### Table of elastic constant C33 and band gap for crystals of space group I-4m2 that contain oxygen

I ran PBE calculations in CP2K for 8 crystals of space group I-4m2 that contain oxygen, and the table gives the elastic constant C33 and band gap that came out of them.

```
crystal	C33 (GPa)	band gap (eV)
GeSnO4	200.1	0.64
HfGeO4	232.2	2.61
SnSiO4	261.2	1.54
SiGeO4	283.1	2.80
LaTaGe2O8	387.2	2.90
Hf2SiSnO8	412.1	3.40
LaTaSiGeO8	436.9	3.04
YTaSi2O8	466.2	3.29
```

The band gap ranges from 0.64 eV for GeSnO4 to 3.40 eV for Hf2SiSnO8. A higher elastic constant C33 usually goes with a larger band gap here. The tendency does not hold for SnSiO4 and HfGeO4. The elastic constant C33 of SnSiO4 is 261.2 GPa and that of HfGeO4 is 232.2 GPa, but the band gap of SnSiO4, 1.54 eV, is smaller than the 2.61 eV of HfGeO4. The 3 crystals that contain tin have a mean band gap of 1.86 eV, the others one of 2.93 eV.